### Computed longitudinal speed of sound and bulk modulus of crystals that contain arsenic

The table lists 10 crystals that contain arsenic with their longitudinal speed of sound and bulk modulus. All values were calculated with PBE in VASP 6.6.1.

```
crystal,longitudinal speed of sound (km/s),bulk modulus (GPa)
BeSiAs2 (I-42d),6.186,77
Ga2AsP (P-4m2),5.311,68
NaBeAs (half-Heusler),4.977,56
BiAsO4 (Cmcm),3.804,50
GaInAs2 (P-4m2),4.256,54
FeAs2 (Pnnm),6.244,141
HfAs (rock salt),4.416,127
Ga2SbAs (P-4m2),4.263,51
RuAs2 (Pnnm),6.014,151
Li2NbAsO6 (R3),5.569,85
```

The highest longitudinal speed of sound in the table belongs to FeAs2, at 6.244 km/s. The lowest belongs to BiAsO4, at 3.804 km/s. Crystals with a higher bulk modulus mostly have a higher longitudinal speed of sound as well. This is a tendency, and exceptions occur. HfAs and BeSiAs2 form an exception. The bulk modulus of HfAs is 127 GPa, against 77 GPa for BeSiAs2. The longitudinal speed of sound of HfAs is 4.416 km/s, which is lower than the 6.186 km/s of BeSiAs2.